## Crystals that contain tungsten: mean nearest-neighbour distance and formation energy

For 12 crystals that contain tungsten, the mean nearest-neighbour distance and formation energy were calculated with PBEsol in VASP and are given in the table. The mean atomic mass is not a calculated result but follows from the formula.

| crystal | structure | mean nearest-neighbour distance (Å) | formation energy (eV/atom) | mean atomic mass (u) |
|---|---|---|---|---|
| TaW | P4/nmm | 2.7593 | -0.08 | 182.39 |
| AgW3 | Fm-3m | 2.7459 | 0.67 | 164.85 |
| W3Sb7 | Im-3m | 2.7989 | 0.13 | 140.38 |
| WMo3 | P-1 | 2.7136 | -0.01 | 117.92 |
| TaW2N3 | Immm | 2.1401 | -0.33 | 98.44 |
| FeNiW4B4 | C2/m | 2.0887 | -0.50 | 89.31 |
| NbAlWC | P-3m1 | 2.2946 | -0.31 | 78.93 |
| Ti3WSi2Ge2 | Pm | 2.6192 | -0.41 | 66.11 |
| WO3 | R-3c | 1.9043 | -2.19 | 57.96 |
| BaWMoO6 | P312 | 2.0302 | -2.34 | 57.01 |
| YbTiWO6 | P4mm | 1.9406 | -2.89 | 55.64 |
| VCr2WN4 | P3m1 | 2.0494 | -0.80 | 49.35 |

The mean nearest-neighbour distance ranges from 1.9043 Å for WO3 to 2.7989 Å for W3Sb7. A tendency is seen for the formation energy to be higher in crystals whose mean nearest-neighbour distance is larger. This does not hold for TaW and AgW3. The mean nearest-neighbour distance of TaW is larger, 2.7593 Å against 2.7459 Å, while its formation energy is lower, -0.08 eV/atom against 0.67 eV/atom. BaWMoO6 and VCr2WN4 have nearly the same mean nearest-neighbour distance (2.0302 Å and 2.0494 Å), but their formation energy differs clearly (-2.34 eV/atom and -0.80 eV/atom).

It cannot be concluded from these calculations that all of the crystals can be made. Several exist only on paper.